The Poisson's ratio, density and maximum zone-centre phonon frequency without LO shift of 7 crystals of four elements were computed at the PBE level with VASP 6.6.1. The table below collects the results.

| crystal | Poisson's ratio | density (g/cm³) | max. phonon at Γ, no LO shift (cm⁻¹) |
|---|---|---|---|
| Zr4Co4BiSb3 (P-43m) | 0.26 | 8.5 | 249.70 |
| AlGaInP3 (Cm) | 0.26 | 3.7 | 412.28 |
| Zr4Co4Sb3P (P-43m) | 0.27 | 7.6 | 261.63 |
| ZnAl3FeNi3 (P4mm) | 0.29 | 6.5 | 368.83 |
| ScGa2InO6 (R3) | 0.32 | 5.8 | 626.43 |
| AlGaPN (Pmm2) | 0.26 | 3.8 | 551.47 |
| AlGaIn2Sb4 (R3m) | 0.27 | 5.1 | 300.61 |

A higher maximum zone-centre phonon frequency without LO shift generally went together with a lower density. ScGa2InO6 and AlGaInP3 did not follow this tendency. ScGa2InO6 had the higher maximum zone-centre phonon frequency without LO shift of the two (626.43 cm⁻¹ against 412.28 cm⁻¹), but its density of 5.8 g/cm³ was higher than the 3.7 g/cm³ of AlGaInP3.

The calculations used PBE, which usually gives slightly larger volumes than measured and hence slightly lower densities.